Maximum gap near the Fermi level and maximum atomic spin moment in point defects in crystals that contain fluorine

The maximum gap near the Fermi level and maximum atomic spin moment shown here were calculated for 9 point defects in crystals that contain fluorine with GPAW at the HSE06@PBE level. The calculations start from structures that had already been relaxed with PBE.

<table>
<tr><th>crystal</th><th>crystal structure</th><th>defect</th><th>max. gap near the Fermi level (eV)</th><th>max. spin moment of an atom (μB)</th></tr>
<tr><td>Cs2Tl2Cl3F3</td><td>R3m</td><td>Si-doped, cell of 30 atoms</td><td>1.5</td><td>0.264</td></tr>
<tr><td>SnF2</td><td>P4_12_12</td><td>In-doped, cell of 24 atoms</td><td>1.6</td><td>0.290</td></tr>
<tr><td>RhF3</td><td>R-3c</td><td>4.17% O</td><td>1.9</td><td>0.266</td></tr>
<tr><td>CdPtF6</td><td>R-3</td><td>Ga-doped, cell of 32 atoms</td><td>2.4</td><td>0.722</td></tr>
<tr><td>Cs2NaYF6</td><td>Fm-3m</td><td>8.33% S</td><td>3.5</td><td>0.449</td></tr>
<tr><td>CaClF</td><td>Pmmn</td><td>25% Se, +1.2% biaxial strain in the (100) plane</td><td>4.0</td><td>0.346</td></tr>
<tr><td>MgF2</td><td>Imma</td><td>Bi-doped, cell of 24 atoms</td><td>4.9</td><td>0.320</td></tr>
<tr><td>CaF2</td><td>fluorite</td><td>Ag-doped, cell of 24 atoms</td><td>4.9</td><td>0.570</td></tr>
<tr><td>BeF2</td><td>P3_121</td><td>F vacancy, cell of 26 atoms</td><td>6.2</td><td>0.066</td></tr>
</table>

Knowing the maximum gap near the Fermi level of a crystal in this table says little about its maximum atomic spin moment. At 6.2 eV, the maximum gap near the Fermi level of the F vacancy in BeF2 is the largest in the table. At 1.5 eV, that of Si-doped Cs2Tl2Cl3F3 is the smallest.